**Computed formation energy, Fermi velocity and volume per atom for crystals of space group P4/mmm**

The values in the table are the formation energy, Fermi velocity and volume per atom of 7 crystals of space group P4/mmm, each calculated with RPBE in SIESTA.

| crystal | formation energy (eV/atom) | mean Fermi velocity (×10⁵ m/s) | volume per atom (Å³) |
|---|---|---|---|
| TaAl2Rh | −0.48 | 4.87 | 15.6 |
| Zr2CuPt | −0.54 | 3.48 | 18.5 |
| Zr2NiPt | −0.64 | 3.84 | 18.0 |
| HfTiCN | −1.33 | 6.31 | 11.4 |
| TiNbN2 | −1.38 | 7.88 | 10.5 |
| ZrTiN2 | −1.74 | 7.07 | 11.2 |
| HfTiN2 | −1.75 | 7.16 | 11.0 |

The volume per atom ranged from 10.5 Å³ for TiNbN2 to 18.5 Å³ for Zr2CuPt. The ranking by volume per atom was the ranking by Fermi velocity turned upside down.

RPBE usually gives volumes slightly larger than measured ones, and so densities slightly too low.